Values of work function and mean nearest-neighbour distance for films with (100) faces that contain arsenic

The table below holds the work function and mean nearest-neighbour distance of 13 films with (100) faces that contain arsenic. All values were calculated with PBE in CP2K 2026.2.

\begin{tabular}{lrrrr}
\hline
crystal & crystal structure & film & work function (eV) & mean nearest-neighbour distance (Å) \\
\hline
In5Bi3As2(100) & – & 12 Å, As at the surface & 4.2 & 2.92 \\
WMoSi2As2(100) & – & 8 Å, As at the surface & 4.8 & 2.63 \\
NbAs(100) & I4\_1md & 8.6 Å & 4.6 & 2.59 \\
TaAsP(100) & C2/m & 12.1 Å & 4.8 & 2.57 \\
LaIr2As2(100) & P4/nmm & 4.3 Å & 3.6 & 2.55 \\
TaNbAsP(100) & Imm2 & 11.8 Å & 4.8 & 2.51 \\
LaNi2As2(100) & P4/nmm & 6.4 Å & 3.8 & 2.51 \\
CaNi2As2(100) & I4/mmm & 6.2 Å & 3.8 & 2.46 \\
Ni2Sb3As(100) & – & 10 Å, As at the surface & 4.5 & 2.45 \\
RuAs2(100) & Pnnm & 13.7 Å & 4.7 & 2.44 \\
CoPdAs(100) & Pnma & 13.0 Å & 4.8 & 2.40 \\
AlNiPtAs(100) & Pmn2\_1 & 7.4 Å & 4.8 & 2.39 \\
NiAs2(100) & Pnnm & 4.7 Å & 4.7 & 2.28 \\
\hline
\end{tabular}

No clear relation between mean nearest-neighbour distance and work function emerges from the table. At the extremes of mean nearest-neighbour distance stand In5Bi3As2(100) with 2.92 Å and NiAs2(100) with 2.28 Å. Nearly equal in mean nearest-neighbour distance (2.57 Å and 2.55 Å), TaAsP(100) and LaIr2As2(100) differ clearly in work function (4.8 eV and 3.6 eV).